For 10 crystals that contain fluorine, the mean nearest-neighbour distance and density were calculated with r2SCAN, using VASP. The results are collected in the table that follows. Unlike the other columns, the mean atomic mass was not calculated but derived from each formula.

```
crystal     structure  mean atomic mass (u)  mean nearest-neighbour distance (Å)  density (g/cm³)
LiAu2F6          P321                    57                               1.9917              6.7
InCuNF           P3m1                    53                               2.0206              5.8
Zr4HF3          I-42m                    53                               2.0442              5.7
YOF      half-Heusler                    41                               2.3308              5.3
K2HfF6          Fm-3m                    41                               2.2076              4.1
Rb2TiF6         P-3m1                    37                               2.1148              3.9
Li2CuF4        P2_1/c                    22                               1.9166              3.8
Na3TeF          Pm-3m                    43                               2.5221              3.5
K2MnF6          Fm-3m                    27                               2.0482              3.1
K2CaF4         I4/mmm                    28                               2.2978              2.5
```

The spread in density is bounded by K2CaF4, at 2.5 g/cm³, and LiAu2F6, at 6.7 g/cm³. A higher mean atomic mass usually goes along with a higher density, although the pattern is not strict. The tendency does not hold everywhere. For Na3TeF, the mean atomic mass is 43 u, above the 37 u of Rb2TiF6, but the density of Na3TeF, 3.5 g/cm³, is lower than that of Rb2TiF6, 3.9 g/cm³. Density is the mean atomic mass divided by the volume per atom. For Na3TeF the volume per atom is 20.2 Å³, while for Rb2TiF6 it is 15.9 Å³, and this difference more than offsets the heavier atoms of Na3TeF, making it the less dense crystal. K2CaF4 and Li2CuF4 form another exception: K2CaF4 has the higher mean atomic mass (28 u against 22 u), yet its density of 2.5 g/cm³ is lower than the 3.8 g/cm³ of Li2CuF4. The atoms of K2CaF4 are heavier than those of Li2CuF4, yet K2CaF4 is the less dense crystal. The reason is its larger volume per atom, 18.5 Å³ compared with 9.5 Å³. A mean density of 3.2 g/cm³ is found for the 3 entries that contain potassium, compared with 5.0 g/cm³ for the rest.